Calculated density and volume per atom of crystals of space group I-42m

The density and volume per atom of 16 crystals of space group I-42m are given below. These values come from calculations with rigid-ion Morse in LAMMPS 22 Jul 2025. The calculations do not produce the mean atomic mass. That value is fixed by the composition of each crystal.

```
crystal,density (g/cm³),mean atomic mass (u),volume per atom (Å³)
Ba6SiSnO10,5.8,62.8,17.938
Ba6SiGeO10,5.8,60.3,17.322
BaCaSn2O6,6.4,51.1,13.346
ZrSn3O8,7.0,47.9,11.435
SrCaSn2O6,5.9,46.1,12.945
BaCaZr2O6,5.4,45.6,14.027
Zr2GeSnO8,6.3,41.8,10.956
SrCaZr2O6,4.9,40.6,13.697
Zr2TiSnO8,6.0,39.8,11.085
Zr3TiO8,5.6,37.5,11.199
SrSc2ZrO6,4.8,36.5,12.687
SrZrAl2O6,5.3,32.9,10.334
SrCaTi2O6,4.5,31.9,11.703
SrMgTi2O6,4.4,30.4,11.333
CaLi2GeO4,3.6,23.8,11.040
CaLi2SiO4,2.9,18.3,10.451
```

There is a general trend between the mean atomic mass and the volume per atom. It is not strict, but a higher mean atomic mass mostly means a larger volume per atom. An exception to the trend: Zr2GeSnO8 has a higher mean atomic mass than SrCaTi2O6 (41.8 u against 31.9 u), but a smaller volume per atom (10.956 Å³ against 11.703 Å³). Likewise, ZrSn3O8 does not follow the tendency when set beside SrCaZr2O6. Its mean atomic mass of 47.9 u is higher than the 40.6 u of SrCaZr2O6. Its volume per atom of 11.435 Å³ is nevertheless smaller than the 13.697 Å³ of SrCaZr2O6. Of the crystals in the table, 4 contain barium. Their average volume per atom is 15.658 Å³. For the remaining crystals the average is 11.572 Å³.

Calculations of this kind do not tell us whether all of these crystals can be made. Some of them exist only on paper.